**Computed electron affinity and minimum direct gap of films with (001) faces that contain phosphorus**

This table holds the electron affinity and minimum direct gap that I calculated for 10 films with (001) faces that contain phosphorus. The calculations were done with HSE06@PBE in GPAW 26.7.0. The geometries had been relaxed with PBEsol before I ran these calculations.

```
crystal        crystal structure                     film  electron affinity (eV)  minimum direct gap (eV)
Hg2P3Cl(001)                C2/c                   11.2 Å                    4.86                      0.6
RuP4(001)                    P-1                   18.6 Å                    4.37                      1.2
Ga2AsP(001)                 C2/m                    6.7 Å                    4.18                      1.2
ZnP2(001)               P4_12_12                   13.8 Å                    3.30                      2.5
Na3PTeS3(001)                  –  14 Å, Te at the surface                    3.58                      2.6
Pb2P2S7(001)                  C2                    7.3 Å                    3.46                      3.2
Na3PSeS3(001)                  –  14 Å, Se at the surface                    3.20                      3.2
Na3PS3O(001)                   –   14 Å, O at the surface                    2.25                      3.3
Na3PS4(001)                I-43m                   17.3 Å                    2.99                      3.5
BiPO4(001)                  Cmcm                    3.6 Å                    3.60                      4.5
```

I find the largest minimum direct gap for BiPO4(001) (4.5 eV) and the smallest for Hg2P3Cl(001) (0.6 eV). The minimum direct gap and the electron affinity tend to move in opposite directions: a larger minimum direct gap usually comes with a smaller electron affinity. This does not hold for BiPO4(001) and Na3PSeS3(001). Although BiPO4(001) has the larger minimum direct gap (4.5 eV against 3.2 eV), its electron affinity of 3.60 eV is larger than that of Na3PSeS3(001), 3.20 eV. For the 5 crystals that contain sulfur, the minimum direct gap averages 3.2 eV. For all other crystals in the table it averages 2.0 eV.